The table below lists the density, volume per atom, effective electron mass and effective hole mass of 10 crystals that contain magnesium, calculated with rev-vdW-DF2 in CP2K.

```
crystal,density (g/cm³),volume per atom (Å³),electron mass (mₑ),hole mass (mₑ)
MgPb2SeS2 (P-3m1),6.438,25.0,0.26,0.227
MgSc4ZnSe8 (F-43m),4.349,24.6,0.24,0.345
Li4Mg4AsP3 (P-43m),2.201,18.4,0.30,0.355
MgF2 (fluorite),3.376,10.2,0.50,2.010
Mg3ZnSe4 (R-3m),4.531,20.8,0.24,0.578
Li4Mg4As3P (P-43m),2.724,19.3,0.30,0.302
Mg3ZnSe4 (P-43m),3.591,26.3,0.15,0.388
Mg3HgSe4 (P-43m),4.361,28.1,0.12,0.316
Mg3CdSe4 (P-43m),3.736,27.8,0.15,0.381
BaMg2Sb2 (P-3m1),4.287,33.3,0.28,0.186
```

- A larger effective electron mass tends to go with a smaller volume per atom, although the relation is not strict.
- Compared with Mg3ZnSe4 (P-43m), BaMg2Sb2 has a larger effective electron mass (0.28 mₑ versus 0.15 mₑ) but a larger volume per atom (33.3 Å³ versus 26.3 Å³), contrary to the general pattern.
- The 6 crystals that contain selenium have a mean effective electron mass of 0.19 mₑ, compared with 0.34 mₑ for the rest.